For 7 crystals of space group Immm that contain fluorine, lattice parameter b and effective electron mass were calculated with PBEsol using Quantum ESPRESSO and are tabulated below. The mean atomic mass requires no calculation, only the formula.

\begin{tabular}{lrrr}
\hline
crystal & mean atomic mass (u) & b (Å) & electron mass (mₑ) \\
\hline
Ca2BeF6 & 23 & 5.17 & 0.601 \\
Cd2HgF6 & 60 & 5.45 & 0.347 \\
NaLi2F3 & 16 & 4.37 & 0.710 \\
Na2LiF3 & 18 & 4.53 & 0.616 \\
Ca2ZnF6 & 29 & 5.29 & 0.607 \\
Sr2CaF6 & 37 & 5.66 & 0.520 \\
Ca2MgF6 & 24 & 5.28 & 0.538 \\
\hline
\end{tabular}

The lattice parameter b ranges from 4.37 Å for NaLi2F3 to 5.66 Å for Sr2CaF6. Crystals with a higher mean atomic mass mostly have a larger lattice parameter b. The trend does not hold for Cd2HgF6 and Sr2CaF6. Cd2HgF6 has the higher mean atomic mass, 60 u against 37 u, but its lattice parameter b is smaller, 5.45 Å against 5.66 Å.